**Data brief: minimum direct gaps of crystals of three elements**

Below are minimum direct gaps of 21 crystals of three elements. None of the values is measured. They were computed in GPAW with r2SCAN+D3(BJ). The geometries are r2SCAN-relaxed. Mean atomic mass comes from the chemical formula, not from the calculations.

```
crystal                     minimum direct gap (eV)  mean atomic mass (u)
KGeI3 (cubic perovskite)                        0.5                 98.49
InAlN2 (Pmc2_1)                                 1.8                 42.45
AlBN2 (Pmc2_1)                                  5.3                 16.45
Cu2HgI4 (I-42m)                                 0.9                119.33
Al5As2P3 (C2)                                   2.2                 37.77
CsPbCl3 (cubic perovskite)                      2.4                 89.29
AlAuSe2 (I-42d)                                 0.6                 95.47
In6AsP5 (Cm)                                    0.8                 76.56
Si3Ge3N8 (Cc)                                   4.2                 29.59
KClF4 (I4/mcm)                                  4.1                 25.09
Na2HgI4 (I-4)                                   2.7                107.74
Ga2BN3 (R3)                                     3.1                 32.05
AlGa2N3 (R3)                                    3.2                 34.74
AlGa5N6 (R3)                                    2.9                 38.30
Ba2AgSb (Heusler)                               0.8                126.07
CsPbI3 (cubic perovskite)                       1.7                144.16
AlCuSe2 (I-42d)                                 1.5                 62.12
GaCuO2 (R-3m)                                   2.1                 41.32
Ga6As5P (P3m1)                                  1.1                 68.66
KCdI3 (cubic perovskite)                        0.7                106.44
Al2CO (P-4m2)                                   1.8                 20.49
```

The minimum direct gap and the mean atomic mass tend to move in opposite directions. Crystals with a larger minimum direct gap mostly have a lower mean atomic mass. Na2HgI4 and AlCuSe2 form an exception. Na2HgI4 has a larger minimum direct gap (2.7 eV against 1.5 eV). Its mean atomic mass is higher all the same (107.74 u against 62.12 u).

Mean minimum direct gap: 3.4 eV for the 6 crystals that contain nitrogen, 1.6 eV for all others. For minimum direct gap, AlBN2 leads with 5.3 eV. KGeI3 comes last with 0.5 eV.